**The volume per atom and density of crystals that contain chromium**

Calculations with PBE+D3(BJ), carried out in GPAW, give the volume per atom and density of the 16 crystals that contain chromium listed below. Unlike the other columns, the mean atomic mass is not calculated but follows directly from the formula.

| crystal | structure | volume per atom (Å³) | density (g/cm³) | mean atomic mass (u) |
|---|---|---|---|---|
| CrN | I4/mmm | 9.28 | 5.905 | 33.00 |
| CrF2 | P2_1/c | 13.22 | 3.768 | 30.00 |
| CrO3 | Ama2 | 14.58 | 2.846 | 25.00 |
| CrMoO6 | Pm | 14.80 | 3.422 | 30.49 |
| CrWAs2Cl2 | P-6m2 | 17.08 | 7.397 | 76.10 |
| CrWSe2S2 | P3m1 | 17.74 | 7.144 | 76.32 |
| CrS3 | Ama2 | 22.93 | 2.683 | 37.04 |
| CrBr2 | rutile | 25.24 | 4.645 | 70.60 |
| CrBr2 | P-1 | 25.64 | 4.572 | 70.60 |
| CrSiTe3 | R-3 | 26.02 | 5.908 | 92.58 |
| CrBr2 | C2/m | 26.03 | 4.503 | 70.60 |
| CrWGe2Te6 | R3 | 26.23 | 7.258 | 114.67 |
| CrMoGe2Te6 | R3 | 26.25 | 6.699 | 105.88 |
| CrGeTe3 | R-3 | 26.50 | 6.360 | 101.49 |
| CrI2 | Cmc2_1 | 31.36 | 5.397 | 101.93 |
| CrI2 | P2_1 | 31.41 | 5.388 | 101.93 |

Among these crystals, the largest volume per atom belongs to CrI2 (P2_1) (31.41 Å³) and the smallest volume per atom to CrN (9.28 Å³). In most cases, a crystal with a higher mean atomic mass also has a larger volume per atom. Compared with CrBr2 (P-1), CrWSe2S2 has the higher mean atomic mass (76.32 u against 70.60 u). Even so, its volume per atom is smaller: 17.74 Å³ against 25.64 Å³. Another counterexample is provided by CrWGe2Te6 and CrI2 (Cmc2_1). With 114.67 u, CrWGe2Te6 has a higher mean atomic mass than CrI2 (Cmc2_1), which has 101.93 u, but the volume per atom of CrWGe2Te6, 26.23 Å³, is smaller than that of CrI2 (Cmc2_1), 31.36 Å³. Calculations of this kind do not show whether all of these crystals can be made, and some of them exist only on paper.